## Table: volume per atom and density of crystals of space group C2/m

The following table covers 16 crystals of space group C2/m. It shows their calculated volume per atom and density, obtained with MACE-MPA-0 in MACE. Keep in mind that the mean atomic mass is fixed by the formula. It is not an outcome of the calculations.

```
crystal,mean atomic mass (u),volume per atom (Å³),density (g/cm³)
PtIr,193.65,14.90,21.578
W3Mo2,148.68,15.89,15.537
ZnCd5Te6,116.09,29.75,6.479
GaIn5Sb6,114.53,27.84,6.832
Al4Ir3,97.80,17.59,9.231
NbMo7,95.57,16.00,9.917
VW2Ge6,94.93,15.25,10.338
NbWGe4,94.54,16.00,9.813
NbVGa6,70.27,15.29,7.631
Sn6C5,70.21,15.23,7.653
Ba3IrO6,70.02,17.53,6.632
TiTa2Nb2N5,66.56,10.69,10.341
Ba2SrCa15,53.53,45.12,1.970
Al6Ni5Pd,46.81,12.44,6.247
Y4HfTi2SnO14,44.21,12.61,5.822
Al4Co3,40.68,14.36,4.705
```

- Most crystals with a higher density also have a higher mean atomic mass. This is a tendency, not a strict rule.
- Not every pair fits. Compare TiTa2Nb2N5 (density 10.341 g/cm³, mean atomic mass 66.56 u) with ZnCd5Te6 (density 6.479 g/cm³, mean atomic mass 116.09 u). The density is higher for TiTa2Nb2N5, and yet the mean atomic mass is lower.
- The heavier atoms of ZnCd5Te6 would, on their own, raise its density. Its volume per atom, however, is 29.75 Å³, while that of TiTa2Nb2N5 is 10.69 Å³. Density is mass divided by volume, so the larger volume makes ZnCd5Te6 the less dense of the two.